Density and elastic constant C33 for a set of crystals of three elements

The following table contains the density and elastic constant C33 of 11 crystals of three elements. All values are calculated, using MACE-MPA-0 in MACE 0.3.16.

| crystal | structure | density (g/cm³) | C33 (GPa) |
|---|---|---|---|
| Al4Pt3Rh | R3 | 11.40 | 288.0 |
| NbAl2Ir | I-4m2 | 9.10 | 249.4 |
| Lu2BiSb | R-3m | 9.74 | 86.0 |
| Zn2GeO3 | P3m1 | 4.99 | 117.6 |
| Hf2VRu | P4/mmm | 12.01 | 257.2 |
| InTlTe2 | I4/mcm | 6.81 | 56.7 |
| Ti2ZnAg | P4/mmm | 6.77 | 158.3 |
| Hf3Nb3Si2 | R32 | 10.33 | 271.0 |
| FeCoNi2 | P4/mmm | 8.59 | 302.9 |
| Al4InN5 | R-3m | 5.22 | 531.6 |
| Ta3AlRu2 | P4/mmm | 13.03 | 228.5 |

The density and the elastic constant C33 do not appear to be related in any clear way here. Of the crystals in the table, Ta3AlRu2 has the highest density (13.03 g/cm³) and Zn2GeO3 the lowest (4.99 g/cm³).